The numbers in this table are calculated, not measured: density and mean nearest-neighbour distance for 14 crystals of two elements, from EAM runs in LAMMPS. The column for mean atomic mass is just taken from the formula, no calculation involved.

\begin{tabular}{lrrr}
\hline
crystal & mean atomic mass (u) & density (g/cm³) & mean nearest-neighbour distance (Å) \\
\hline
Ni2Pd (P6\_3/mmc) & 74.6 & 9.63 & 2.46 \\
Fe3Co (Pmma) & 56.6 & 8.14 & 2.46 \\
Ni3Cu (R-3m) & 59.9 & 8.96 & 2.49 \\
AlCu (P4/nmm) & 45.3 & 5.43 & 2.55 \\
Co2Pd (Immm) & 74.8 & 9.87 & 2.57 \\
Zr2Ni (I4/mcm) & 80.4 & 7.51 & 2.69 \\
TiW3 (C2/m) & 149.8 & 15.30 & 2.71 \\
CoAg (R-3m) & 83.4 & 9.69 & 2.72 \\
W5Mo3 (P2) & 150.9 & 15.83 & 2.74 \\
PdPt (Imm2) & 150.8 & 16.97 & 2.74 \\
PdPt (I4\_1/amd) & 150.8 & 17.00 & 2.75 \\
TaW (P4/nmm) & 182.4 & 18.06 & 2.79 \\
AlAg (Pbcm) & 67.4 & 6.66 & 2.85 \\
TiAu (P-6m2) & 122.4 & 11.54 & 2.91 \\
\hline
\end{tabular}

In most cases the crystal with the higher mean atomic mass also has the higher density. Compare Zr2Ni with Ni2Pd: mean atomic mass is 80.4 u and 74.6 u, density is 7.51 g/cm³ and 9.63 g/cm³. So Zr2Ni has the higher mean atomic mass but the lower density. The lower density of Zr2Ni comes from its atoms taking up more room: 17.783 Å³ per atom for Zr2Ni, 12.860 Å³ for Ni2Pd. That outweighs the heavier atoms, since density is mean atomic mass over volume per atom. Of all crystals in the table, TaW has the highest density (18.06 g/cm³) and AlCu the lowest density (5.43 g/cm³).